### Computed electron affinity and minimum direct gap for films that contain oxygen

The table collects the calculated electron affinity and minimum direct gap of 12 films that contain oxygen, obtained with optB86b-vdW as implemented in VASP 6.6.1. The calculations were carried out on structures that had already been relaxed with PBEsol.

```
crystal        crystal structure                     film  electron affinity (eV)  minimum direct gap (eV)
Sr2SeO3(100)                   –  10 Å, Se at the surface                   3.791                     1.34
TaAgO3(11-20)               R-3c                   11.0 Å                   3.909                     2.01
Ba2SO(11-20)                R-3m                    4.1 Å                   1.950                     2.02
TiO2(100)               P4_2/mnm                   11.5 Å                   5.721                     2.09
CuScO2(11-20)           P6_3/mmc                    8.0 Å                   2.289                     2.12
NaAlO2(11-20)               R-3m                    4.3 Å                   2.629                     2.22
Ga2O3(0001)                 R-3c                    4.5 Å                   4.024                     2.38
Mg3Ge2O5(001)                  –  10 Å, Ge at the surface                   3.373                     2.62
NbInO4(001)                 P2/c                   10.3 Å                   4.213                     2.71
YVO4(100)               I4_1/amd                    7.1 Å                   4.389                     3.27
MgO(001)                       –  10 Å, Mg at the surface                   1.946                     3.49
ZrSiO4(101)               I4_1/a                   12.9 Å                   2.502                     3.62
```

For the crystals considered here, minimum direct gap and electron affinity vary largely independently of each other.